## Data set: crystals that contain barium and their density of states near the Fermi level and volume per atom

Each row of the table is one of 11 crystals that contain barium. The columns give density of states near the Fermi level and volume per atom, calculated with r2SCAN and the program VASP. The calculations describe the crystals, but not whether they can be made. Some of these crystals have never existed outside of calculations.

| crystal | structure | DOS within 0.2 eV of the Fermi level (states/eV per atom) | volume per atom (Å³) |
|---|---|---|---|
| Ba2CuTe3 | P-6 | 0.96 | 48.53 |
| BaAl2C2 | P-3m1 | 0.18 | 15.26 |
| BaBi2 | Cmcm | 0.30 | 37.75 |
| BaNi2As2 | I4/mmm | 0.72 | 20.08 |
| BaSb2 | P6/mmm | 0.56 | 36.64 |
| Ba2MnCu2Se2O2 | I4/mmm | 0.08 | 18.76 |
| BaCa3O | Pm-3m | 0.52 | 30.66 |
| Ba3Al2In2 | Immm | 0.94 | 37.25 |
| Ba2VInO6 | P4/mmm | 0.08 | 13.67 |
| Ba2VSbN4 | P4mm | 0.25 | 17.01 |
| BaAl2SnO6 | P4/mmm | 0.13 | 10.66 |

Next we compare the density of states near the Fermi level with the volume per atom. Crystals with a higher density of states near the Fermi level mostly have a larger volume per atom as well. An example against the trend is BaNi2As2 compared with BaBi2. With 0.72 states/eV per atom against 0.30 states/eV per atom, BaNi2As2 has the higher density of states near the Fermi level. Its volume per atom, however, is smaller: 20.08 Å³ against 37.75 Å³. We now average the volume per atom over two groups. For the 4 crystals that contain oxygen, the mean is 18.44 Å³. For all others it is 30.36 Å³.